**Log entry: formation energy and volume per atom of crystals of space group Pmc2_1 that contain silicon**

Table of formation energy and volume per atom for 9 crystals of space group Pmc2_1 that contain silicon. The calculations were done in the unnamed code with PBEsol. The column for mean atomic mass is just taken from the formula, no calculation involved.

| crystal | mean atomic mass (u) | formation energy (eV/atom) | volume per atom (Å³) |
|---|---|---|---|
| Ti2SiC | 34.0 | -0.573 | 11.605 |
| Zr2SiC | 55.6 | -0.541 | 14.324 |
| Nb2SiC | 56.5 | -0.262 | 13.729 |
| ZrPdSi2 | 63.5 | -0.615 | 15.942 |
| VCo2WSi2 | 68.1 | -0.571 | 11.972 |
| HfTiSi2 | 70.6 | -0.851 | 15.681 |
| NiPtSi2 | 77.5 | -0.664 | 13.321 |
| Hf2SiC | 99.3 | -0.448 | 13.886 |
| Ta2SiC | 100.5 | -0.207 | 13.664 |

Of all crystals in the table, ZrPdSi2 has the largest volume per atom (15.942 Å³) and Ti2SiC the smallest volume per atom (11.605 Å³). We see no clear connection between formation energy and volume per atom for these crystals. In the series Ti2SiC 11.605 Å³, Zr2SiC 14.324 Å³, Hf2SiC 13.886 Å³, one element moves down its group, but the volume per atom neither rises nor falls all the way.